Comparison of crystals of space group Cm that contain sulfur by calculated band gaps

Listed below are the band gaps of 7 crystals of space group Cm that contain sulfur, as calculated with PBEsol+D3(BJ) in PySCF. The crystal structures had previously been relaxed with PBE+D3(BJ). The column of mean atomic masses is given by the formula of each crystal rather than by the calculations.

| crystal | band gap (eV) | mean atomic mass (u) |
|---|---|---|
| As4Se3S3 | 0.737 | 63.3 |
| Sn2SeS3 | 0.847 | 68.8 |
| In6Te4SeS | 0.314 | 109.2 |
| In6Te2Se3S | 0.521 | 101.1 |
| In6Te3Se2S | 0.462 | 105.1 |
| In6Te5S | 0.209 | 113.2 |
| In6Se5S | 0.523 | 93.0 |

Across the table, a higher mean atomic mass mostly coincides with a smaller band gap. The tendency does not hold for Sn2SeS3 and As4Se3S3. With a mean atomic mass of 68.8 u, Sn2SeS3 exceeds As4Se3S3 (63.3 u), but its band gap, 0.847 eV, is larger than that of As4Se3S3, 0.737 eV. The largest band gap in the table is found for Sn2SeS3 (0.847 eV), and the smallest band gap for In6Te5S (0.209 eV). Averaged over the 4 crystals that contain tellurium, the band gap is 0.377 eV. For the other crystals, the average is 0.702 eV.